Computed density and volume per atom of crystals of space group Imm2

The density and volume per atom given here for 8 crystals of space group Imm2 were obtained by calculation, using CHGNet 0.3.0 as implemented in the chgnet package. The mean atomic mass in the table is not a result of the calculations. It follows directly from the chemical formula.

```
crystal	density (g/cm³)	mean atomic mass (u)	volume per atom (Å³)
In3AsP2	4.8	80.22	27.493
PtSi2SnC2	7.5	65.66	14.590
MgZn2Te2Se	4.7	81.54	28.779
Al2GaSb2As	4.4	73.69	27.529
Ga5SbAs4	5.1	77.01	24.935
MgCdHg3S5	5.7	89.88	26.160
Ti3MoCN	5.8	44.26	12.694
Ga3In2As3P2	4.9	72.55	24.569
```

- In most cases, a crystal whose volume per atom is larger has a density that is lower, although there are exceptions.
- MgCdHg3S5 and Ga3In2As3P2 go against this tendency. The volume per atom of MgCdHg3S5 (26.160 Å³) is larger than that of Ga3In2As3P2 (24.569 Å³), yet its density (5.7 g/cm³) is higher than the density of Ga3In2As3P2 (4.9 g/cm³).
- The higher density of MgCdHg3S5 comes from the mass of its atoms. They weigh 89.88 u on average, compared with 72.55 u for Ga3In2As3P2, which more than makes up for the larger volume per atom.
- The density ranges from 4.4 g/cm³ for Al2GaSb2As to 7.5 g/cm³ for PtSi2SnC2.